## Crystals that contain oxygen, calculated band gap and effective electron mass

The table lists band gap and effective electron mass for 9 crystals that contain oxygen, calculated with rSCAN in VASP 6.6.1. Before the calculations, each structure was relaxed with PBE. Unlike the other columns, the mean atomic mass comes from the formula alone.

```
crystal                    band gap (eV)  electron mass (mₑ)  mean atomic mass (u)
HfSi2O6 (C222)                     5.412                 0.6                 36.74
TiSiO4 (P6_3mc)                    4.395                 3.1                 23.32
MgAl4CdO8 (F-43m)                  4.096                 0.4                 26.62
Ge2SnO6 (C2)                       3.030                 0.5                 40.00
HfPbO3 (cubic perovskite)          2.867                 0.3                 86.74
MgGa4CdO8 (F-43m)                  2.683                 0.3                 38.83
Mg2In2CdSiO8 (Cm)                  1.836                 0.3                 39.05
MgIn4CdO8 (F-43m)                  1.828                 0.2                 51.71
MgIn2Cd2SiO8 (Cm)                  1.505                 0.3                 45.35
```

Of the crystals listed, TiSiO4 has the largest effective electron mass (3.1 mₑ) and MgIn4CdO8 the smallest effective electron mass (0.2 mₑ). The band gap and the effective electron mass largely follow each other: a larger band gap usually comes with a larger effective electron mass. HfSi2O6 departs from this. Its band gap is larger than that of TiSiO4 (5.412 eV against 4.395 eV), yet its effective electron mass is smaller (0.6 mₑ against 3.1 mₑ). Along MgAl4CdO8 0.4 mₑ, MgGa4CdO8 0.3 mₑ, MgIn4CdO8 0.2 mₑ, where only one element changes down its group, the effective electron mass falls at each step. Of the crystals listed, 5 contain cadmium. Their mean effective electron mass is 0.3 mₑ, compared with 1.1 mₑ for the others.